Computed density, band gap and volume per atom of selected crystals of space group F-43m that contain sulfur

The table lists the density, band gap and volume per atom of 9 crystals of space group F-43m that contain sulfur, calculated with PBE in VASP 6.6.1.

```
crystal,density (g/cm³),band gap (eV),volume per atom (Å³)
Al5CuS8,3.007,1.41,17.95
Al5AgS8,3.145,1.31,18.83
Al5AuS8,3.725,1.05,18.73
Cr4InCuS8,4.117,0.00,18.52
MgZnIn4S8,4.227,1.29,22.60
CdZnS2,4.354,1.31,23.06
Cd2SeS,4.996,0.66,27.91
BaPbSO6,5.510,0.00,15.82
NiPdRh4S8,5.812,0.00,17.00
```

The density and the band gap tend to change in opposite directions: crystals with a higher density mostly have a smaller band gap. The trend is broken by CdZnS2 and Al5AuS8. With 4.354 g/cm³, CdZnS2 has a higher density than Al5AuS8 with 3.725 g/cm³, but the band gap of CdZnS2 (1.31 eV) is larger than that of Al5AuS8 (1.05 eV).

Cd2SeS and Cr4InCuS8 also deviate from the trend: Cd2SeS has the higher density (4.996 g/cm³ against 4.117 g/cm³), but its band gap is larger (0.66 eV against 0.00 eV). In the series Al5CuS8 1.41 eV, Al5AgS8 1.31 eV, Al5AuS8 1.05 eV, one element is replaced by the next one down its group, and the band gap decreases at every step. Averaged over the 3 crystals that contain aluminium, the band gap is 1.26 eV, compared with 0.54 eV for the remaining crystals. It is known that PBE slightly overestimates volumes compared with measurements. The densities are therefore slightly too low.